**Crystals that contain arsenic: shear modulus and effective hole mass**

The data set covers 9 crystals that contain arsenic. For each crystal it gives shear modulus and effective hole mass, calculated with LDA using Quantum ESPRESSO.

```
crystal,structure,shear modulus (GPa),hole mass (mₑ)
Al4AsP3,P-43m,45.9,0.31
Al4AsP3,R3m,45.9,0.33
Al3AsP2,P3m1,45.3,0.30
Al3As2P,Imm2,43.3,0.27
Al4As3P,P-43m,42.7,0.26
AlAs,zinc blende,41.2,0.23
Al4SbAs3,P-43m,37.9,0.20
Al2SbAs,R3m,34.7,0.19
Al4Sb3As,P-43m,32.6,0.18
```

Where the shear modulus is higher, the effective hole mass is usually larger too. The mean shear modulus is 35.1 GPa for the 3 crystals that contain antimony. For the remaining crystals it is 44.0 GPa.